Young's modulus, elastic constant C11 and volume per atom across crystals that contain titanium

For 14 crystals that contain titanium we calculated the Young's modulus, elastic constant C11 and volume per atom with MACE-MPA-0+D3(BJ) in MACE 0.3.16, and the results are gathered in the table below. Not every crystal here is necessarily one that can be made. Calculations of this kind do not settle that question, and some entries exist only on paper.

| crystal | structure | Young's modulus (GPa) | C11 (GPa) | volume per atom (Å³) |
|---|---|---|---|---|
| ZrHfTiSiO8 | I-4m2 | 193.1 | 364 | 11.73 |
| LaTi2AgO6 | P4/mmm | 223.6 | 339 | 11.83 |
| Ba2SrTi3O9 | P-3m1 | 278.0 | 337 | 12.59 |
| BaSrTi2O6 | Fm-3m | 282.2 | 318 | 12.46 |
| Ti2SnPbO6 | P4/mmm | 239.6 | 317 | 12.19 |
| Ba2HfTiO6 | P4/mmm | 260.6 | 313 | 13.73 |
| Ba2SrZrTi2O9 | P-3m1 | 249.9 | 304 | 13.32 |
| Ba2TiSnO6 | Fm-3m | 247.0 | 279 | 13.49 |
| CaTi3Pb2O9 | P4mm | 111.1 | 263 | 12.40 |
| TiPbSeO2 | P4/mmm | 140.6 | 241 | 16.18 |
| ZrHf4Ti3S16 | P-3m1 | 61.4 | 153 | 20.77 |
| TiSn4S10 | P-3m1 | 65.9 | 141 | 21.47 |
| TiSn2Se3S3 | P3m1 | 52.2 | 121 | 22.50 |
| TiSn3Se8 | P-3m1 | 41.1 | 97 | 24.78 |

The Young's modulus ranges from 41.1 GPa for TiSn3Se8 up to 282.2 GPa for BaSrTi2O6. As a rule of thumb for this table, a higher elastic constant C11 goes along with a higher Young's modulus, though not in every case. The tendency does not hold for ZrHfTiSiO8 and Ba2HfTiO6. Although the elastic constant C11 of ZrHfTiSiO8 is higher (364 GPa against 313 GPa), its Young's modulus is lower than that of Ba2HfTiO6 (193.1 GPa against 260.6 GPa). LaTi2AgO6 and Ba2SrZrTi2O9 also go against the tendency. The elastic constant C11 of LaTi2AgO6 is higher at 339 GPa, compared with 304 GPa for Ba2SrZrTi2O9, but its Young's modulus is lower, 223.6 GPa against 249.9 GPa. Averaged over the 10 crystals that contain oxygen, the Young's modulus is 222.6 GPa, compared with 55.2 GPa for the rest.